**Crystals with the rock-salt structure: density, lattice parameter a and maximum zone-centre phonon frequency without LO shift**

For 6 crystals with the rock-salt structure, the table gives the density, lattice parameter a and maximum zone-centre phonon frequency without LO shift as calculated with WC in SIESTA. The mean atomic mass needs no calculation, since the formula fixes it.

```
crystal  density (g/cm³)  a (Å)  mean atomic mass (u)  max. phonon at Γ, no LO shift (cm⁻¹)
SnTe               6.439   6.33                123.16                                 36.48
SnSe               6.083   6.00                 98.84                                 44.63
SnS                5.187   5.78                 75.38                                 78.05
ScSe               5.134   5.43                 61.96                                239.42
TaB               13.357   4.57                 95.88                                601.64
GaN                7.219   4.26                 41.87                                249.85
```

The table places SnTe at one end of the lattice parameter a range, with 6.33 Å, and GaN at the other, with 4.26 Å. As a rule, where the lattice parameter a is larger, the maximum zone-centre phonon frequency without LO shift is lower.

Compare TaB with GaN: TaB has the larger lattice parameter a, 4.57 Å against 4.26 Å, while its maximum zone-centre phonon frequency without LO shift of 601.64 cm⁻¹ is higher than the 249.85 cm⁻¹ of GaN. For the 3 crystals that contain tin, the mean lattice parameter a is 6.04 Å. For all others it is 4.75 Å. Going down a group in the series SnS 5.78 Å, SnSe 6.00 Å, SnTe 6.33 Å, the lattice parameter a increases at every step.